# Point defects in crystals that contain osmium: distance to the site's neighbours and change in volume per atom

The table below lists the distance to the site's neighbours and change in volume per atom of 11 point defects in crystals that contain osmium, all calculated with PBEsol in VASP 6.6.1.

| crystal | crystal structure | defect | mean distance to neighbours (Å) | change in volume (%) |
|---|---|---|---|---|
| OsO2 | P4_2/mnm | H-doped, cell of 24 atoms | 1.934 | -0.73 |
| ZrOsP | P-62m | As-doped, cell of 27 atoms | 2.599 | 0.98 |
| OsSe2 | Pa-3 | S-doped, cell of 24 atoms | 2.421 | -0.96 |
| OsSb2 | Pnnm | Nb-doped, cell of 24 atoms | 2.732 | 1.90 |
| OsSi | R3 | 12.5% Ir, +1% biaxial strain in the (111) plane | 2.430 | 0.28 |
| SrCaOsH6 | F-43m | Co-doped, cell of 36 atoms | 1.583 | -1.98 |
| Os | hcp | Al-doped, cell of 36 atoms | 2.725 | 0.10 |
| TiOsP | P-62m | 16.7% Nb | 2.894 | 0.65 |
| OsAs2 | Pnnm | Ir-doped, +0.5% biaxial strain in the (010) plane, cell of 24 atoms | 2.487 | -0.04 |
| OsMo3 | Pm-3n | Pt-doped, cell of 32 atoms | 2.788 | 0.13 |
| Mg2OsH6 | Fm-3m | Sr-doped, cell of 36 atoms | 2.499 | 6.16 |

On the whole, a larger change in volume per atom goes along with a larger distance to the site's neighbours in this set. One pair that goes against the trend is Sr-doped Mg2OsH6 and Pt-doped OsMo3. The change in volume per atom is 6.16 % for Sr-doped Mg2OsH6 and 0.13 % for Pt-doped OsMo3, while the distance to the site's neighbours is 2.499 Å and 2.788 Å, so the distance to the site's neighbours of Sr-doped Mg2OsH6 is smaller despite its larger change in volume per atom. Of all the entries, TiOsP with 16.7% Nb shows the largest distance to the site's neighbours (2.894 Å) and Co-doped SrCaOsH6 the smallest (1.583 Å).